Data brief on films that contain phosphorus: band gap, ionisation energy and electron affinity

The table holds calculated band gap, ionisation energy and electron affinity for 11 films that contain phosphorus. All runs used PBE+D3(BJ) in GPAW 26.7.0. All calculations start from structures relaxed with PBE.

```
crystal	crystal structure	film	band gap (eV)	ionisation energy (eV)	electron affinity (eV)
Ga3SbAsP(010)	Cm	6.2 Å	0.3	5.0	4.7
Ga2AsP(11-20)	R3m	6.0 Å	0.4	5.2	4.8
Al2GaP3(010)	Cc	5.8 Å	0.5	5.6	5.1
Al2Ga2BiSb2P(11-20)	–	9 Å, P at the surface	0.6	4.8	4.2
In2PN(11-20)	P3m1	7.8 Å	0.7	5.3	4.6
Al3GaAs3P(010)	Cm	10.0 Å	0.9	5.3	4.5
InP(10-10)	wurtzite	14.6 Å	0.9	5.1	4.2
Li4CdP2(11-20)	R-3m	6.6 Å	0.9	4.2	3.3
LiZnP(110)	half-Heusler	18.3 Å	1.2	4.1	2.9
Ga2InSb2P(11-20)	P3m1	4.3 Å	1.4	5.0	3.6
GaP(10-10)	wurtzite	13.4 Å	1.4	5.2	3.8
```

On the whole, a larger electron affinity mostly comes with a smaller band gap here. Al2GaP3(010) and Ga3SbAsP(010) do not fit the tendency. With 5.1 eV against 4.7 eV, Al2GaP3(010) has the larger electron affinity, while its band gap of 0.5 eV is larger than the 0.3 eV of Ga3SbAsP(010).